## Computed values for crystals of space group R-3m: mean nearest-neighbour distance, band gap and density

Using CP2K 2026.2, we computed the mean nearest-neighbour distance, band gap and density of 16 crystals of space group R-3m at the LDA level. The results are listed in the table. A note on the mass column. No calculation is needed for it. It comes from the chemical formula alone.

| crystal | mean nearest-neighbour distance (Å) | band gap (eV) | mean atomic mass (u) | density (g/cm³) |
|---|---|---|---|---|
| Si4Ge | 2.34 | 0.5 | 37 | 3.077 |
| AlSiTe | 2.48 | 0.8 | 61 | 3.864 |
| GaS | 2.32 | 1.4 | 51 | 4.090 |
| Sc4GaN5 | 2.19 | 0.2 | 32 | 5.029 |
| La2Se3 | 2.91 | 1.8 | 103 | 5.458 |
| As2Te2S | 2.73 | 0.6 | 87 | 5.931 |
| Cd4SnS5 | 2.70 | 0.0 | 73 | 6.002 |
| Sc3In2N5 | 2.24 | 1.1 | 43 | 6.286 |
| InAgS2 | 2.64 | 0.0 | 72 | 6.355 |
| ZnSnTe2 | 2.91 | 0.0 | 110 | 7.008 |
| In4C3 | 2.21 | 0.0 | 71 | 7.168 |
| Ge2Pb3Se5 | 2.87 | 0.0 | 116 | 7.856 |
| In2Bi2Te3 | 2.96 | 0.0 | 147 | 7.986 |
| Bi4Te3 | 3.08 | 0.0 | 174 | 8.679 |
| NiGe | 2.44 | 0.0 | 66 | 8.842 |
| V3Bi2 | 2.64 | 0.0 | 114 | 10.390 |

A rough rule holds in this set. A higher density tends to come with a smaller band gap. Treat it as a tendency only. Here is a case that breaks the rule. La2Se3 has a density of 5.458 g/cm³, Si4Ge one of 3.077 g/cm³. So the density is higher for La2Se3. Its band gap is 1.8 eV, though, and that is larger than 0.5 eV for Si4Ge.